### Results for films that contain indium: band gap, electron affinity and ionisation energy

Each of the 7 films that contain indium in the table was calculated with r2SCAN+D3(BJ) in the unnamed plane-wave code, and the columns give the resulting band gap, electron affinity and ionisation energy. Before these calculations, all structures had been relaxed with PBEsol.

```
crystal             crystal structure    film  band gap (eV)  electron affinity (eV)  ionisation energy (eV)
Ga3In2As5(11-20)                  R3m   8.2 Å          1.319                    3.87                   5.186
AlGa2In3As3P3(010)                 Cm  18.3 Å          1.099                    3.99                   5.086
AlGaIn2As3P(010)                   Cm  10.3 Å          1.168                    4.17                   5.340
AlIn2Sb2As(100)                  Imm2   6.6 Å          0.343                    4.58                   4.921
GaInN2(010)                        Cm   5.0 Å          0.931                    4.59                   5.522
AlIn4As3P2(100)                 I-4m2   6.3 Å          0.605                    4.64                   5.248
Ga2In3As2P3(11-20)                R3m   6.1 Å          0.669                    4.66                   5.328
```

In this table, the band gap tends to fall as the electron affinity rises. Compare Ga2In3As2P3(11-20) and AlIn2Sb2As(100): the electron affinity is 4.66 eV for Ga2In3As2P3(11-20) and 4.58 eV for AlIn2Sb2As(100), yet the band gap of Ga2In3As2P3(11-20), 0.669 eV, is larger than that of AlIn2Sb2As(100), 0.343 eV.

With 4.58 eV and 4.59 eV, the electron affinity of AlIn2Sb2As(100) and GaInN2(010) is almost equal. Their band gap differs clearly, 0.343 eV for AlIn2Sb2As(100) and 0.931 eV for GaInN2(010). Of all entries, Ga3In2As5(11-20) has the largest band gap, 1.319 eV, and AlIn2Sb2As(100) the smallest, 0.343 eV.